Crystals that contain nickel: calculated minimum optical phonon frequency, maximum zone-centre phonon frequency without LO shift and density of states near the Fermi level

This table collects calculated minimum optical phonon frequency, maximum zone-centre phonon frequency without LO shift and density of states near the Fermi level for 6 crystals that contain nickel, obtained with PBE in SIESTA.

```
crystal      structure  min. optical phonon at Γ (cm⁻¹)  max. phonon at Γ, no LO shift (cm⁻¹)  DOS within 0.2 eV of the Fermi level (states/eV per atom)
HfNiSn    half-Heusler                              168                                   221                                                        0.8
NiPtMo2           P2/m                               57                                   229                                                        1.1
NiW               R-3m                              114                                   245                                                        1.1
FeCoNiPd          Pmmm                              137                                   250                                                        0.8
VNi2            I4/mmm                              192                                   268                                                        0.7
NiCu              R-3m                              125                                   279                                                        0.9
```

The density of states near the Fermi level generally runs against the minimum optical phonon frequency: a higher minimum optical phonon frequency mostly comes with a lower density of states near the Fermi level.